Below are the mean nearest-neighbour distance and formation energy of 9 crystals that contain tantalum. All values were calculated at the PBEsol level with GPAW.

\begin{tabular}{lrrr}
\hline
crystal & structure & mean nearest-neighbour distance (Å) & formation energy (eV/atom) \\
\hline
TaV2C2 & P6\_3/mmc & 2.053 & -0.414 \\
CaTaO3 & cubic perovskite & 2.159 & -2.831 \\
HfTa2W3C6 & Pm & 2.172 & -0.324 \\
TaNbSe3 & Pm & 2.562 & -0.866 \\
ZrTiTa2Si4 & Pmm2 & 2.595 & -0.456 \\
TaNbGe & P3m1 & 2.624 & 0.014 \\
K2TaCl6 & Fm-3m & 2.626 & -1.665 \\
TaPt2SnTe8 & P2/m & 2.744 & -0.234 \\
SrLi2Ta2Te7 & I4/mmm & 2.813 & -0.418 \\
\hline
\end{tabular}

Of the crystals listed, TaNbGe has the highest formation energy, at 0.014 eV/atom, while CaTaO3 has the lowest, at -2.831 eV/atom. The formation energy does not follow the mean nearest-neighbour distance in any recognisable pattern here. TaNbGe and K2TaCl6 are practically equal in mean nearest-neighbour distance (2.624 Å, 2.626 Å) yet differ clearly in formation energy (0.014 eV/atom, -1.665 eV/atom).